### The degree of spin polarisation near the Fermi level, mean nearest-neighbour distance and net spin moment per atom of crystals that contain iron

We calculated the degree of spin polarisation near the Fermi level, mean nearest-neighbour distance and net spin moment per atom of 9 crystals that contain iron with PW91, using VASP, and collect the results here.

\begin{tabular}{lrrrr}
\hline
crystal & structure & degree of spin polarisation (\%) & mean nearest-neighbour distance (Å) & net moment per atom (μB) \\
\hline
FePt3 & Cu3Au type & 38.6 & 2.770 & 1.1 \\
FePd & P4/mmm & 62.2 & 2.689 & 1.6 \\
GaFe3 & Fm-3m & 46.2 & 2.489 & 1.5 \\
FeRu & CsCl type & 19.4 & 2.558 & 1.4 \\
Fe7W & Im-3m & 0.1 & 2.494 & 1.7 \\
FeNiPt & P3m1 & 59.4 & 2.547 & 1.2 \\
AlFe3 & Fm-3m & 45.4 & 2.482 & 1.5 \\
FePd & CsCl type & 84.9 & 2.640 & 1.7 \\
VFe2Si & Heusler & 81.1 & 2.436 & 0.2 \\
\hline
\end{tabular}

Knowing the net spin moment per atom of a crystal here tells you little about its mean nearest-neighbour distance. The mean nearest-neighbour distance spans from 2.436 Å for VFe2Si to 2.770 Å for FePt3.